### Crystals that contain arsenic: density and volume per atom

Using SevenNet and the SevenNet-l3i5 method, we computed the density and volume per atom for 12 crystals that contain arsenic, and the table gathers them in one place.

| crystal | structure | density (g/cm³) | volume per atom (Å³) |
|---|---|---|---|
| Al5InAs4P2 | Pmm2 | 3.6 | 23.503 |
| MgBeSi2As4 | I-4 | 3.7 | 21.645 |
| BaMgAs | I4/mmm | 3.9 | 33.400 |
| Ga8AsP7 | F-43m | 4.2 | 21.123 |
| Al2B2SbAs3 | Cm | 4.5 | 19.491 |
| GaInAsP | R3m | 4.8 | 25.128 |
| In10SbAs6P3 | P1 | 5.1 | 29.272 |
| In3Sb2As | Cm | 5.4 | 34.217 |
| Ga2AsN | Pmn2_1 | 5.6 | 16.886 |
| AlIn5As4N2 | Pmm2 | 5.7 | 22.394 |
| BaZn2As2 | I4/mmm | 5.8 | 23.940 |
| CaCoAgAs2 | I-4m2 | 6.2 | 19.128 |

Among these crystals, no consistent link between the volume per atom and the density stands out. A simple relation links these quantities. The density equals the mean atomic mass over the volume per atom, and when these are given in u and Å³, a factor of 1.6605 converts the result to g/cm³. The crystals Al2B2SbAs3 and CaCoAgAs2 have nearly the same volume per atom, 19.491 Å³ and 19.128 Å³, yet their density differs clearly: 4.5 g/cm³ against 6.2 g/cm³. The volume per atom ranges from 16.886 Å³ for Ga2AsN up to 34.217 Å³ for In3Sb2As.